**Crystals of 5 elements: calculated bulk modulus, volume per atom and elastic constant C13**

Here you find 12 crystals of 5 elements with their bulk modulus, volume per atom and elastic constant C13, each calculated with MACE-MPA-0+D3(BJ) in MACE.

\begin{tabular}{lrrrr}
\hline
crystal & structure & bulk modulus (GPa) & volume per atom (Å³) & C13 (GPa) \\
\hline
InTl3CdAs4Se & R3m & 51.08 & 29.6 & 39 \\
In2Tl2CdAs4Se & R3m & 53.04 & 29.5 & 39 \\
Cu2Bi2SeSO2 & P4mm & 91.89 & 16.4 & 68 \\
BaSrZrSnO6 & P4/mmm & 148.07 & 14.4 & 76 \\
Na2InH4ClO4 & P4/nmm & 29.06 & 13.5 & 26 \\
Na2ScH4ClO4 & P4/nmm & 29.00 & 13.3 & 27 \\
LaScAlBiO6 & R3 & 144.87 & 12.2 & 75 \\
Na2GaH4ClO4 & P4/nmm & 29.64 & 12.1 & 25 \\
ZrHfSiGeO8 & I-4m2 & 209.43 & 11.5 & 144 \\
HfZnCdGeO6 & R3 & 187.35 & 11.2 & 119 \\
ZrSiGePbO8 & I-4 & 183.09 & 10.8 & 123 \\
Sc3Al2Ga2InO12 & R3 & 176.26 & 10.4 & 100 \\
\hline
\end{tabular}

In general, a higher elastic constant C13 goes with a higher bulk modulus in this table. Na2ScH4ClO4 and Na2GaH4ClO4 go against the tendency. The elastic constant C13 of Na2ScH4ClO4 is higher (27 GPa, compared with 25 GPa), and still its bulk modulus is lower: 29.00 GPa compared with 29.64 GPa. ZrHfSiGeO8 has the highest elastic constant C13 in the table, 144 GPa, and Na2GaH4ClO4 has the lowest, 25 GPa.